**Calculated minimum direct gap and mean nearest-neighbour distance of crystals that contain arsenic**

For this report, the minimum direct gap and mean nearest-neighbour distance of 15 crystals that contain arsenic were calculated with r2SCAN using GPAW, and the results are collected in the following table.

```
crystal        structure  minimum direct gap (eV)  mean nearest-neighbour distance (Å)
CdGeAsN             P3m1                      0.3                                2.088
B4Sb3As            I-42m                      1.0                                2.160
Al3CuAs2S2         P-4m2                      1.6                                2.362
Al4AsP3               Pm                      2.2                                2.382
Al3AsP2             P3m1                      2.9                                2.386
Na3AsS4            P-43m                      3.2                                2.412
Ga4InAs5             I-4                      0.7                                2.477
AlGa2SbAs2          P3m1                      0.3                                2.490
MgSiSbAs      I2_12_12_1                      1.0                                2.501
Al2In4Sb3As3          C2                      0.6                                2.586
LiIn3As2Se2        P-4m2                      0.8                                2.599
CsAsCl4             Cmmm                      2.4                                2.632
KZn4As3           P4/mmm                      0.4                                2.639
Ca5Ga2As6           Pbam                      0.4                                2.688
CsAsBr4             Cmmm                      1.9                                2.792
```

With a mean nearest-neighbour distance of 2.362 Å, Al3CuAs2S2 is very close to Al3AsP2 at 2.386 Å, yet the minimum direct gap of Al3CuAs2S2 is 1.6 eV compared with 2.9 eV for Al3AsP2. There is no clear link between the mean nearest-neighbour distance and the minimum direct gap in the data collected here.